For 8 crystals of two elements, the table gives the degree of spin polarisation near the Fermi level and maximum atomic spin moment calculated with LDA in Elk 10.4.9. The crystal structures had been relaxed with PBE before these calculations.

| crystal | degree of spin polarisation (%) | max. spin moment of an atom (μB) |
|---|---|---|
| CoSi (CsCl type) | 44.4 | 0.39 |
| Mn3Al (Fm-3m) | 23.4 | 0.62 |
| FeIr3 (Cu3Au type) | 11.1 | 1.43 |
| AlFe3 (Fm-3m) | 42.0 | 2.38 |
| FeRh (CsCl type) | 72.8 | 3.17 |
| FePt3 (Cu3Au type) | 41.7 | 3.17 |
| MnCd (CsCl type) | 63.6 | 3.63 |
| GdZn (CsCl type) | 1.7 | 6.96 |

The highest degree of spin polarisation near the Fermi level in the table belongs to FeRh (72.8 %), the lowest to GdZn (1.7 %). Across the table, knowing the maximum atomic spin moment of a crystal says little about its degree of spin polarisation near the Fermi level.